Results for films with (101) faces: surface energy, electron affinity and minimum direct gap

The table lists 12 films with (101) faces with their surface energy, electron affinity and minimum direct gap. All values were calculated with HSE06 in the unnamed plane-wave code.

```
crystal,crystal structure,film,surface energy (J/m²),electron affinity (eV),minimum direct gap (eV)
CaMoO4(101),I4_1/a,4.7 Å,0.4,2.192,6.1
ScVO4(101),I4_1/a,4.4 Å,0.4,3.461,5.1
GeO2(101),P4_12_12,4.1 Å,0.4,4.027,5.6
CaWO4(101),I4_1/a,4.7 Å,0.4,1.700,6.6
TiO2(101),I4_1/amd,7.0 Å,0.5,4.229,4.9
YVO4(101),I4_1/a,4.6 Å,0.6,2.783,5.3
LaZnPO(101),P4/nmm,7.3 Å,0.8,1.287,2.0
Sr3Al2O6(101),I4/mmm,7.4 Å,0.9,1.742,4.4
HfO2(101),P4_2/nmc,8.8 Å,1.2,1.784,6.1
BeO(101),P4_2/mnm,4.6 Å,1.6,1.397,6.9
HfGeO4(101),I4_1/a,8.8 Å,1.6,2.211,5.1
SiO2(101),rutile,9.0 Å,2.0,2.042,6.1
```

The table gives no sign of a clear link between the electron affinity and the minimum direct gap. The minimum direct gap reaches its maximum for BeO(101) and its minimum for LaZnPO(101). The two values are 6.9 eV and 2.0 eV.